# Calculated density of states near the Fermi level and change in volume per atom for point defects in crystals that contain aluminium

The following table covers 9 point defects in crystals that contain aluminium. It shows their calculated density of states near the Fermi level and change in volume per atom, obtained with PBEsol in VASP 6.6.1.

| crystal | crystal structure | defect | DOS within 0.4 eV of the Fermi level (states/eV per atom) | change in volume (%) |
|---|---|---|---|---|
| Al2AsN | P3m1 | C-doped, cell of 36 atoms | 0.13 | -0.26 |
| Al2CuSiN4 | P-6m2 | Ag-doped, cell of 32 atoms | 0.16 | 2.16 |
| Li3Al2 | R-3m | 7.14% Zn | 0.21 | -0.69 |
| Al4Ni3Cu | P4/mmm | Li-doped, cell of 32 atoms | 0.31 | 0.93 |
| Ti3Nb3Al2C4 | P3m1 | 12.5% Hg | 0.34 | 0.80 |
| Al4CuRu | P4/mmm | 6.25% Zn | 0.37 | -0.17 |
| Ti2AlC | P6_3/mmc | 25% Ge | 0.38 | -1.16 |
| Al4RuMo | Cmmm | Ga-doped, cell of 36 atoms | 0.84 | -0.01 |
| AlCo2Rh | Pmmm | 12.5% Ag | 1.32 | 0.83 |

The density of states near the Fermi level and the change in volume per atom show no clear relation in this table. The highest density of states near the Fermi level in this set belongs to AlCo2Rh with 12.5% Ag, and the lowest density of states near the Fermi level belongs to C-doped Al2AsN. Their values are 1.32 states/eV per atom and 0.13 states/eV per atom.